Density of states near the Fermi level, surface energy and work function for films with (010) faces

The following density of states near the Fermi level, surface energy and work function of 13 films with (010) faces come from calculations I ran in GPAW with PBE.

\begin{tabular}{lrrrrr}
\hline
crystal & crystal structure & film & DOS within 0.2 eV of the Fermi level (states/eV per atom) & surface energy (J/m²) & work function (eV) \\
\hline
Hf3WO8(010) & Cmmm & 10.4 Å & 0.468 & 0.8 & 3.314 \\
TiAl4W(010) & Amm2 & 9.6 Å & 0.665 & 1.7 & 4.316 \\
Ni2SiGe(010) & Pmc2\_1 & 17.3 Å & 0.442 & 1.9 & 4.326 \\
NiPdSi2(010) & P2\_1/m & 5.1 Å & 0.373 & 1.4 & 4.536 \\
TiW(010) & Cmmm & 13.7 Å & 1.464 & 2.4 & 4.559 \\
TaNb5P6(010) & Imm2 & 15.1 Å & 0.423 & 2.7 & 4.588 \\
NiIrSi2(010) & Pmc2\_1 & 12.0 Å & 0.359 & 2.6 & 4.645 \\
CoNiGe2(010) & Pmn2\_1 & 21.3 Å & 0.617 & 2.1 & 4.648 \\
TiTa3(010) & Cmmm & 7.0 Å & 1.605 & 2.2 & 4.700 \\
NiCu2Pt(010) & C2/m & 4.0 Å & 1.503 & 1.9 & 4.709 \\
Ni2Ge(010) & Pnma & 7.7 Å & 0.657 & 1.5 & 4.779 \\
CuSe2(010) & Pnnm & 12.5 Å & 0.526 & 0.1 & 5.108 \\
TiVO4(010) & Cmmm & 9.9 Å & 0.346 & 0.4 & 5.416 \\
\hline
\end{tabular}

TiVO4(010) has the largest work function in the table, at 5.416 eV, and Hf3WO8(010) the smallest, at 3.314 eV. In this set, knowing the work function of a crystal tells little about its surface energy. Among the 3 entries that contain tungsten, the work function averages 4.063 eV. The remaining crystals average 4.745 eV.